## Crystals that contain copper: Fermi velocity, volume per atom and density of states near the Fermi level

For 9 crystals that contain copper, Fermi velocity, volume per atom and density of states near the Fermi level were calculated with vdW-DF-cx using VASP and are tabulated below. The mean atomic mass requires no calculation, only the formula.

| crystal | mean Fermi velocity (×10⁵ m/s) | mean atomic mass (u) | volume per atom (Å³) | DOS within 0.2 eV of the Fermi level (states/eV per atom) |
|---|---|---|---|---|
| CuMo (P4/mmm) | 5.7 | 79.7 | 13.5 | 0.66 |
| CuPd (R-3m) | 6.3 | 85.0 | 13.2 | 0.47 |
| ScCu3 (I4/mmm) | 5.0 | 58.9 | 13.8 | 0.47 |
| Cu2AgSn (P-6m2) | 8.9 | 88.4 | 17.5 | 0.43 |
| CuPt (R-3m) | 7.5 | 129.3 | 13.5 | 0.42 |
| AlCu (R-3m) | 9.0 | 45.3 | 13.5 | 0.34 |
| CuAu (P4/mmm) | 9.8 | 130.3 | 14.4 | 0.30 |
| CuAg (R-3m) | 12.3 | 85.7 | 14.3 | 0.28 |
| Cu3Si (I4/mmm) | 8.9 | 54.7 | 11.7 | 0.23 |

The Fermi velocity ranges from 5.0 ×10⁵ m/s for ScCu3 to 12.3 ×10⁵ m/s for CuAg. Where the density of states near the Fermi level is higher, the Fermi velocity is mostly lower. The trend does not hold for CuAu and Cu3Si. CuAu has the higher density of states near the Fermi level, 0.30 states/eV per atom against 0.23 states/eV per atom, but its Fermi velocity is higher, 9.8 ×10⁵ m/s against 8.9 ×10⁵ m/s.